Below are 6 point defects in crystals that contain aluminium. For each one, GPAW calculations at the PBEsol level give the change in volume per atom, distance to the site's neighbours and maximum gap near the Fermi level shown.

| crystal | crystal structure | defect | change in volume (%) | mean distance to neighbours (Å) | max. gap near the Fermi level (eV) |
|---|---|---|---|---|---|
| Al4C3 | R-3m | Si-doped, cell of 28 atoms | -1.2 | 1.918 | 1.379 |
| Al5AsP4 | I-4m2 | S-doped, cell of 30 atoms | -0.6 | 2.430 | 1.373 |
| AlAs | I-4m2 | Ge-doped, −1% biaxial strain in the (001) plane, cell of 54 atoms | 0.4 | 2.447 | 1.017 |
| Al2GaInSe6 | P1 | 16.7% Ti | 0.6 | 2.449 | 0.948 |
| GaAlAs2 | R3m | Sn-doped, cell of 28 atoms | 1.8 | 2.587 | 0.745 |
| AlBAs2 | I2_12_12_1 | Se-doped, cell of 32 atoms | -0.2 | 2.232 | 0.631 |

Of all entries, Si-doped Al4C3 shows the largest maximum gap near the Fermi level (1.379 eV) and Se-doped AlBAs2 the smallest (0.631 eV). The maximum gap near the Fermi level and the change in volume per atom mostly move in opposite directions: where the maximum gap near the Fermi level is larger, the change in volume per atom is usually smaller. Al2GaInSe6 with 16.7% Ti and Se-doped AlBAs2 go against the tendency. The maximum gap near the Fermi level of Al2GaInSe6 with 16.7% Ti is larger (0.948 eV, compared with 0.631 eV), and still its change in volume per atom is larger: 0.6 % compared with -0.2 %.